# Calculated density of states near the Fermi level, formation energy and mean nearest-neighbour distance of crystals of space group R3 that contain tin

For 15 crystals of space group R3 that contain tin I have computed the density of states near the Fermi level, formation energy and mean nearest-neighbour distance with PBEsol, using VASP. The results are collected in the table below.

```json
[
  {"crystal": "MnCo3Sn3Pb", "DOS within 0.2 eV of the Fermi level (states/eV per atom)": 0.84, "formation energy (eV/atom)": 0.1796, "mean nearest-neighbour distance (Å)": 2.595},
  {"crystal": "Fe3RuSn4", "DOS within 0.2 eV of the Fermi level (states/eV per atom)": 0.96, "formation energy (eV/atom)": 0.0752, "mean nearest-neighbour distance (Å)": 2.603},
  {"crystal": "GaAu4Sn", "DOS within 0.2 eV of the Fermi level (states/eV per atom)": 0.30, "formation energy (eV/atom)": -0.0625, "mean nearest-neighbour distance (Å)": 2.779},
  {"crystal": "InAu4Sn", "DOS within 0.2 eV of the Fermi level (states/eV per atom)": 0.29, "formation energy (eV/atom)": -0.1050, "mean nearest-neighbour distance (Å)": 2.814},
  {"crystal": "AgAu3Sn4", "DOS within 0.2 eV of the Fermi level (states/eV per atom)": 0.44, "formation energy (eV/atom)": -0.1177, "mean nearest-neighbour distance (Å)": 2.839},
  {"crystal": "Zr3GaMo3Sn", "DOS within 0.2 eV of the Fermi level (states/eV per atom)": 1.12, "formation energy (eV/atom)": -0.1724, "mean nearest-neighbour distance (Å)": 2.647},
  {"crystal": "Hf3Nb3SnSb", "DOS within 0.2 eV of the Fermi level (states/eV per atom)": 1.25, "formation energy (eV/atom)": -0.2595, "mean nearest-neighbour distance (Å)": 2.761},
  {"crystal": "Zr3Nb3SnSb", "DOS within 0.2 eV of the Fermi level (states/eV per atom)": 1.37, "formation energy (eV/atom)": -0.3130, "mean nearest-neighbour distance (Å)": 2.770},
  {"crystal": "Fe4Si3Sn", "DOS within 0.2 eV of the Fermi level (states/eV per atom)": 0.88, "formation energy (eV/atom)": -0.3312, "mean nearest-neighbour distance (Å)": 2.327},
  {"crystal": "Ti3Nb3SnSb", "DOS within 0.2 eV of the Fermi level (states/eV per atom)": 1.41, "formation energy (eV/atom)": -0.3402, "mean nearest-neighbour distance (Å)": 2.671},
  {"crystal": "NiCuSn2O6", "DOS within 0.2 eV of the Fermi level (states/eV per atom)": 0.41, "formation energy (eV/atom)": -1.2082, "mean nearest-neighbour distance (Å)": 2.043},
  {"crystal": "FeSnBi2O6", "DOS within 0.2 eV of the Fermi level (states/eV per atom)": 0.36, "formation energy (eV/atom)": -1.3237, "mean nearest-neighbour distance (Å)": 2.093},
  {"crystal": "GaHgSn2O6", "DOS within 0.2 eV of the Fermi level (states/eV per atom)": 0.11, "formation energy (eV/atom)": -1.3755, "mean nearest-neighbour distance (Å)": 2.075},
  {"crystal": "Cu2SiSnO6", "DOS within 0.2 eV of the Fermi level (states/eV per atom)": 0.61, "formation energy (eV/atom)": -1.4548, "mean nearest-neighbour distance (Å)": 1.877},
  {"crystal": "TiCuSn2O6", "DOS within 0.2 eV of the Fermi level (states/eV per atom)": 0.40, "formation energy (eV/atom)": -1.7347, "mean nearest-neighbour distance (Å)": 1.988}
]
```

Of the crystals in the table, Ti3Nb3SnSb has the highest density of states near the Fermi level, 1.41 states/eV per atom, and GaHgSn2O6 the lowest, 0.11 states/eV per atom. The mean nearest-neighbour distance gives little indication of the density of states near the Fermi level here. The two do not appear to be related in any clear way. Averaged over the 3 crystals that contain niobium, the density of states near the Fermi level is 1.34 states/eV per atom. For the remaining crystals the mean is 0.56 states/eV per atom.